Ran 16 crystals of space group Cmmm in SevenNet 0.13.0 with SevenNet-l3i5. The table lists the resulting minimum optical phonon frequency, maximum zone-centre phonon frequency without LO shift, formation energy and density.

| crystal | min. optical phonon at Γ (cm⁻¹) | max. phonon at Γ, no LO shift (cm⁻¹) | formation energy (eV/atom) | density (g/cm³) |
|---|---|---|---|---|
| AlCu2B2 | 53 | 934.5 | 0.105 | 5.606 |
| YTi2Al3O9 | −341 | 864.3 | −2.592 | 4.558 |
| Zr2HfSn3O9 | −166 | 767.2 | −2.334 | 6.510 |
| ZrTiO4 | −203 | 751.7 | −3.119 | 4.678 |
| ZrGeO4 | 139 | 739.8 | −2.384 | 5.464 |
| PtRuO4 | 124 | 728.1 | −0.787 | 8.920 |
| Al4TeSeO4 | −174 | 671.2 | −1.812 | 4.817 |
| GaHgO2 | −28 | 645.9 | −1.141 | 6.779 |
| Ta3NbC4 | 71 | 638.5 | −0.605 | 12.563 |
| TiTeO4 | −314 | 625.7 | −1.880 | 5.350 |
| Al8CoCuRh2Ru4 | 99 | 374.7 | −0.772 | 7.351 |
| LaAl2Ni | 63 | 347.1 | −0.588 | 5.136 |
| Na7InO4 | −83 | 329.4 | −0.992 | 2.693 |
| Nb2Se5 | −72 | 230.5 | −0.422 | 4.539 |
| TiMo3 | 84 | 230.1 | −0.082 | 8.706 |
| In4As3P | −54 | 158.3 | −0.049 | 6.391 |

Crystals with a higher density mostly have a higher minimum optical phonon frequency too. Not without exceptions. Zr2HfSn3O9 is an exception with respect to LaAl2Ni. Its density is higher (6.510 g/cm³ against 5.136 g/cm³), but its minimum optical phonon frequency is lower (−166 cm⁻¹ against 63 cm⁻¹). In the phonon table, a negative frequency stands for an imaginary one. Such a mode means the structure is unstable as given. Some of these crystals exist only on paper. Whether all of them can be made is not shown by these calculations.